## Results for crystals of space group P-6m2: elastic constant C13, elastic constant C11 and formation energy

We start with 10 crystals of space group P-6m2. Their elastic constant C13, elastic constant C11 and formation energy were calculated with PET-OMat-S in UPET, and the table shows the results.

```
crystal      C13 (GPa)  C11 (GPa)  formation energy (eV/atom)
TiWSN            181.4      199.5                      -0.769
TiIn2CoN4        107.0      196.6                      -0.105
V3Mn3Pb2          67.7      132.3                       0.258
Ni2PI             66.9      132.3                      -0.060
Al5Co3Ir2         64.2      246.2                      -0.006
In3Ni6Cu2Ag       63.4      172.9                       0.091
AlInCo2Cu2        58.7      192.3                       0.037
InNi3Bi           54.3      166.8                       0.075
Ca2Y2As2C         26.4       89.1                      -0.653
SrMgGe            22.6       78.4                      -0.403
```

There is no obvious tendency connecting formation energy and elastic constant C13 in this table, so one cannot be used to guess the other. The formation energy is highest for V3Mn3Pb2 (0.258 eV/atom) and lowest for TiWSN (-0.769 eV/atom).